**The maximum atomic spin moment, density and mean nearest-neighbour distance of crystals of space group P-6m2 that contain carbon**

In this section we look at 6 crystals of space group P-6m2 that contain carbon, whose maximum atomic spin moment, density and mean nearest-neighbour distance were calculated with PBE in Quantum ESPRESSO and are given in the table below.

| crystal | max. spin moment of an atom (μB) | density (g/cm³) | mean nearest-neighbour distance (Å) |
|---|---|---|---|
| NbVC2 | 0.415 | 6.7 | 2.14 |
| CoBC | 1.621 | 5.8 | 1.85 |
| MnBC | 3.295 | 5.3 | 1.88 |
| Ti6CrAlC4 | 2.528 | 4.6 | 2.23 |
| Ca3VAs2C | 1.652 | 3.5 | 2.59 |
| Ca3TiAs2C | 0.567 | 3.4 | 2.63 |

On the whole, crystals with a higher density tend to have a smaller mean nearest-neighbour distance, although the trend is not without exceptions. The tendency does not hold for NbVC2 and CoBC. With a higher density (6.7 g/cm³ against 5.8 g/cm³), NbVC2 still has a larger mean nearest-neighbour distance (2.14 Å against 1.85 Å). Of the crystals in the table, Ca3TiAs2C has the largest mean nearest-neighbour distance, 2.63 Å, and CoBC the smallest, 1.85 Å.